# Computed change in volume per atom, maximum gap near the Fermi level and distance to the site's neighbours of point defects in crystals that contain silicon

Listed below are 16 point defects in crystals that contain silicon. For each, the change in volume per atom, maximum gap near the Fermi level and distance to the site's neighbours were calculated with PBE, using GPAW 26.7.0.

| crystal | crystal structure | defect | change in volume (%) | max. gap near the Fermi level (eV) | mean distance to neighbours (Å) |
|---|---|---|---|---|---|
| Zr2Hf2Si4Se3S | I4mm | As-doped, cell of 48 atoms | 0.177 | 0.204 | 2.72 |
| SiGe | P2_1/m | 12.5% Ga, −1.2% biaxial strain in the (001) plane | 0.895 | 0.254 | 2.43 |
| Si5Ge | C2/m | As-doped, cell of 24 atoms | -0.319 | 0.355 | 2.47 |
| Si5Ge3 | Cmm2 | 5% Ga | 0.594 | 0.363 | 2.45 |
| ZnSiN2 | P3m1 | In-doped, cell of 36 atoms | 2.701 | 0.474 | 2.10 |
| Si4Ge | Cm | Bi-doped, cell of 30 atoms | 1.881 | 0.513 | 2.68 |
| Si3SnC4 | R3m | Ge-doped, cell of 32 atoms | -2.018 | 0.697 | 1.98 |
| HfSi3O8 | P2/m | 12.5% N | 1.153 | 0.829 | 2.01 |
| SiC | zinc blende | Bi-doped, cell of 54 atoms | 2.171 | 1.369 | 2.15 |
| Si3Ge3N8 | Cc | V-doped, cell of 28 atoms | 0.561 | 1.498 | 1.86 |
| ZnSiH6 | Imma | F-doped, cell of 32 atoms | 1.057 | 1.529 | 1.73 |
| Si4GeC5 | P3m1 | Sb-doped, cell of 40 atoms | 1.468 | 1.734 | 2.07 |
| SiC7 | P-43m | Ge-doped, cell of 32 atoms | 5.830 | 1.828 | 1.95 |
| Si3N4 | I-43d | S-doped, cell of 28 atoms | 4.647 | 2.944 | 2.14 |
| SiGeO4 | I-4 | In-doped, cell of 30 atoms | 5.557 | 3.683 | 2.04 |
| MgSiO3 | Imm2 | 25% Al | 2.692 | 4.360 | 1.91 |

As a rule, a larger distance to the site's neighbours comes with a smaller maximum gap near the Fermi level. The trend is clear but not strict. S-doped Si3N4 and Ge-doped Si3SnC4 form an exception. The distance to the site's neighbours of S-doped Si3N4 is 2.14 Å, against 1.98 Å for Ge-doped Si3SnC4. The maximum gap near the Fermi level of S-doped Si3N4 is 2.944 eV, which is larger than the 0.697 eV of Ge-doped Si3SnC4.